This table collects calculated electron affinity, ionisation energy and minimum direct gap for 6 films that contain aluminium, obtained with PBEsol as implemented in CP2K 2026.2. The crystal structures were relaxed with LDA before these calculations.

| crystal | crystal structure | film | electron affinity (eV) | ionisation energy (eV) | minimum direct gap (eV) |
|---|---|---|---|---|---|
| Al3GaAsP3(11-20) | R3m | 7.8 Å | 4.35 | 5.521 | 1.46 |
| Al3As2P(100) | I-4m2 | 9.9 Å | 4.81 | 5.499 | 1.04 |
| AlGa4P5(11-20) | R3m | 7.6 Å | 4.39 | 5.494 | 1.54 |
| Al2Ga2As3P(11-20) | R3m | 9.8 Å | 4.42 | 5.088 | 1.15 |
| Al3Sb2As(010) | Imm2 | 12.7 Å | 4.29 | 4.822 | 0.95 |
| YScAlN3(11-20) | P3m1 | 7.9 Å | 2.54 | 3.166 | 0.92 |

Crystals with a higher ionisation energy mostly have a larger minimum direct gap as well. One case against the tendency: Al3GaAsP3(11-20), with a higher ionisation energy than AlGa4P5(11-20) (5.521 eV against 5.494 eV), has a minimum direct gap of 1.46 eV, which is smaller than the 1.54 eV of AlGa4P5(11-20). At 1.54 eV, the minimum direct gap of AlGa4P5(11-20) is the largest in the table, while YScAlN3(11-20) has the smallest, 0.92 eV.